## Calculated effective hole mass, volume per atom and effective electron mass for crystals of space group R3m

Using LDA in SIESTA 5.4.2, the effective hole mass, volume per atom and effective electron mass were calculated for 9 crystals of space group R3m, and the results are tabulated below.

```
crystal	hole mass (mₑ)	volume per atom (Å³)	electron mass (mₑ)
Si9Ge5	0.16	20.7	0.260
Al5Sb2As2P	0.27	24.5	0.350
YScIn2N4	0.41	12.4	0.354
Sc2AlGa2N5	0.67	9.7	0.344
ZnTe	0.20	27.8	0.082
WS2	0.59	16.9	0.498
GeTe	0.13	26.5	0.104
Al5B2Sb2As5	0.30	21.2	0.379
Si3Ge5	0.11	21.6	0.269
```

Where the volume per atom is larger, the effective hole mass is mostly smaller. ZnTe and Si3Ge5 run against this: ZnTe has the larger volume per atom (27.8 Å³ against 21.6 Å³), yet its effective hole mass is larger, 0.20 mₑ against 0.11 mₑ.

Similarly, Al5Sb2As2P has a larger volume per atom than Si9Ge5, at 24.5 Å³ compared with 20.7 Å³, while its effective hole mass is larger, at 0.27 mₑ compared with 0.16 mₑ. Values of volume per atom range from 9.7 Å³ for Sc2AlGa2N5 to 27.8 Å³ for ZnTe.